### Band gap, effective hole mass and effective electron mass of crystals that contain strontium

For this exercise I calculated the band gap, effective hole mass and effective electron mass of 10 crystals that contain strontium with LDA, running FLEUR, and collected the results in the table below. All calculations start from structures relaxed with another method, r2SCAN. The formula alone fixes the mean atomic mass, so this column does not depend on the calculations.

```
crystal,structure,band gap (eV),hole mass (mₑ),electron mass (mₑ),mean atomic mass (u)
SrHfAl2O6,P4/mmm,2.09,1.70,0.55,41.6
SrPH,R3m,0.69,0.30,0.38,39.9
SrO,rock salt,3.16,0.81,0.51,51.8
SrAg2Te2,P-3m1,0.63,0.17,0.08,111.7
Sr2SiO4,I4/mmm,4.03,1.15,0.53,38.2
SrAg2S2,P-3m1,0.59,0.29,0.12,73.5
Sr2SiGeO6,P4/mmm,1.11,0.92,0.24,37.2
SrTiAl2O6,P4/mmm,0.36,0.62,0.87,28.5
BaSrCu2S2F2,P4mm,1.47,0.85,0.31,56.8
BaSrSn,half-Heusler,0.30,0.47,1.12,114.6
```

Crystals with a larger band gap mostly have a larger effective hole mass as well. Not every pair fits. The effective hole mass of SrAg2Te2 is smaller than that of BaSrSn (0.17 mₑ against 0.47 mₑ), although the band gap of SrAg2Te2 is larger (0.63 eV against 0.30 eV). The largest band gap in the table belongs to Sr2SiO4 (4.03 eV), the smallest to BaSrSn (0.30 eV). Averaged over the 5 crystals that contain oxygen, the band gap is 2.15 eV, against 0.74 eV for the rest.